# Table of minimum direct gaps for crystals that contain gallium

This table records the minimum direct gaps calculated for 12 crystals that contain gallium. GPAW 26.7.0 was used with revPBE throughout. The geometries used here came from an earlier relaxation with PBE. The mean atomic mass was obtained from the formula of each crystal, not from the calculations. Whether every crystal listed can actually be made was not shown by these calculations. Some exist only on paper.

| crystal | structure | minimum direct gap (eV) | mean atomic mass (u) |
|---|---|---|---|
| AlGaSe3 | C2/m | 0.2 | 66.7 |
| GaAlSb2 | R3m | 0.3 | 85.1 |
| AlGa2P2N | Imm2 | 0.5 | 40.4 |
| GaCdS2Cl | P2/m | 0.9 | 56.3 |
| AlGa2InP4 | Cm | 1.1 | 50.6 |
| Ga4AsP3 | Cm | 1.1 | 55.8 |
| GaHgTeSe | C2 | 1.2 | 119.2 |
| K2NaGaP2 | Ibam | 1.5 | 38.8 |
| GaP | zinc blende | 1.7 | 50.3 |
| YAl2GaN4 | P3m1 | 2.2 | 33.6 |
| YScAl2Ga4N8 | I-4m2 | 2.2 | 36.2 |
| AlGaBN3 | P3m1 | 3.2 | 24.9 |

Crystals with a larger minimum direct gap mostly had a lower mean atomic mass. GaHgTeSe and AlGa2P2N went against this. With a minimum direct gap of 1.2 eV, GaHgTeSe exceeded AlGa2P2N, at 0.5 eV, yet the mean atomic mass of GaHgTeSe was 119.2 u and thus higher than the 40.4 u of AlGa2P2N. Splitting the table into the 4 crystals that contain nitrogen and the rest gave mean minimum direct gaps of 2.0 eV and 1.0 eV.